Calculated effective hole mass, band gap and effective electron mass for crystals that contain cadmium

Here 9 crystals that contain cadmium appear with their effective hole mass, band gap and effective electron mass, each computed with r2SCAN+D3(BJ) using VASP 6.6.1. The structures come from a prior relaxation with PBEsol.

\begin{tabular}{lrrr}
\hline
crystal & hole mass (mₑ) & band gap (eV) & electron mass (mₑ) \\
\hline
Cd5HgSe4S2 (P3m1) & 0.241 & 0.591 & 0.08 \\
MgCd2SeS2 (I-4m2) & 0.446 & 1.932 & 0.18 \\
Cs2CdSnCl6 (P4/mmm) & 0.166 & 0.407 & 0.36 \\
CdPbTe2 (P3m1) & 0.455 & 0.950 & 0.32 \\
MgZnCd2S4 (P3m1) & 0.515 & 2.158 & 0.20 \\
Cd6TeSe5 (R3) & 0.276 & 1.089 & 0.10 \\
NaCdHBr2 (Pmmm) & 0.830 & 2.112 & 0.42 \\
ZnCd5Se4S2 (P3m1) & 0.368 & 1.177 & 0.12 \\
MgCd5Se4S2 (P3m1) & 0.407 & 1.353 & 0.14 \\
\hline
\end{tabular}

The effective hole mass peaks at 0.830 mₑ for NaCdHBr2 and bottoms out at 0.166 mₑ for Cs2CdSnCl6. A larger band gap tends to go with a larger effective hole mass. ZnCd5Se4S2 breaks the pattern relative to CdPbTe2. Its band gap is larger (1.177 eV against 0.950 eV), and still its effective hole mass is smaller (0.368 mₑ against 0.455 mₑ).